## Crystals that contain nitrogen: minimum optical phonon frequency and band gap

Here are calculated minimum optical phonon frequency and band gap for 6 crystals that contain nitrogen. The calculations were done with SG4 in VASP. The mean atomic mass column comes from the chemical formula alone.

| crystal | min. optical phonon at Γ (cm⁻¹) | mean atomic mass (u) | band gap (eV) |
|---|---|---|---|
| B2AsN (P-4m2) | 297 | 27.64 | 0.0 |
| Ga2In5N7 (R3m) | 40 | 57.97 | 0.0 |
| HfCdN2 (I4_1/amd) | -44 | 79.73 | 0.6 |
| MgHfN2 (I4_1/amd) | 136 | 57.70 | 0.7 |
| Al4GaAs3N2 (I-4m2) | 59 | 43.04 | 1.0 |
| MgGeN2 (I-42d) | 249 | 31.24 | 2.6 |

Sorting by mean atomic mass puts the crystals roughly, but not exactly, in order of falling minimum optical phonon frequency. One exception is MgHfN2: its mean atomic mass is higher than that of Al4GaAs3N2 (57.70 u against 43.04 u), yet its minimum optical phonon frequency is higher (136 cm⁻¹ against 59 cm⁻¹). Minimum optical phonon frequency ranges from -44 cm⁻¹ for HfCdN2 up to 297 cm⁻¹ for B2AsN.

I list imaginary phonon frequencies as negative numbers in the table. Any negative entry therefore means the structure is not stable as given.